# Point defects in crystals that contain aluminium, defect formation energy and outward shift of the neighbours from calculation

For 19 point defects in crystals that contain aluminium, defect formation energy and outward shift of the neighbours were computed at the MACE-MPA-0 level using MACE and are summarized in the table.

| crystal | crystal structure | defect | defect formation energy (eV) | mean outward shift of neighbours (Å) |
|---|---|---|---|---|
| AlGaO3 | C2/m | Al vacancy, cell of 29 atoms | 12.4 | 0.218 |
| Sc3AlN4 | C2/m | Sc vacancy (site 1 of 2), cell of 31 atoms | 7.3 | 0.140 |
| MgZnAl4O8 | Cm | O vacancy (site 1 of 8), cell of 27 atoms | 7.2 | -0.026 |
| AlN | wurtzite | Al vacancy, −0.5% biaxial strain in the (0001) plane, cell of 35 atoms | 5.5 | 0.213 |
| Al2CdS4 | I-4 | Al vacancy (site 1 of 2), cell of 34 atoms | 5.3 | -0.603 |
| AlIr | CsCl type | Al-on-Ir antisite, cell of 32 atoms | 4.4 | 0.065 |
| AlCo | CsCl type | Al vacancy, cell of 31 atoms | 3.3 | -0.014 |
| Al5As2P3 | I-4m2 | As vacancy, cell of 49 atoms | 3.2 | -0.377 |
| Al2Ga3InSb6 | P3m1 | Sb vacancy (site 5 of 6), cell of 35 atoms | 3.0 | -0.596 |
| Al3GaO6 | Cm | Ga-on-Al antisite (site 3 of 3), cell of 30 atoms | 2.8 | 0.066 |
| Ti6Al5Ga | C2/m | Al vacancy (site 1 of 3), cell of 35 atoms | 2.6 | -0.002 |
| GaAlP2 | P-4m2 | Ga-on-P antisite, cell of 32 atoms | 2.0 | 0.059 |
| AlGaS3 | C2/m | S vacancy (next to 1 Al and 2 Ga), cell of 29 atoms | 1.9 | -0.155 |
| AlIn3P4 | P-43m | P-on-In antisite, cell of 32 atoms | 1.8 | -0.244 |
| Al2RuB6 | R-3m | B-on-Al antisite, cell of 36 atoms | 1.7 | 0.029 |
| Al2GaSbP2 | P3m1 | Sb-on-Ga antisite, cell of 24 atoms | 1.7 | 0.188 |
| Al3FeCo4 | Im-3m | Al-on-Co antisite, cell of 32 atoms | 1.1 | 0.085 |
| Al2Ru | I4/mmm | Ru-on-Al antisite, −0.5% biaxial strain in the (001) plane, cell of 27 atoms | 0.4 | -0.006 |
| Al2Ga2AsP3 | Pmm2 | Ga-on-Al antisite, cell of 32 atoms | 0.4 | 0.006 |

Outward shift of the neighbours varies independently of defect formation energy across the listed crystals, as far as the table shows. Averaged over the 3 crystals that contain oxygen, the defect formation energy is 7.5 eV. The other crystals average 2.9 eV.

Only neutral defects are considered. Atoms added or removed are taken from or returned to the pure elements.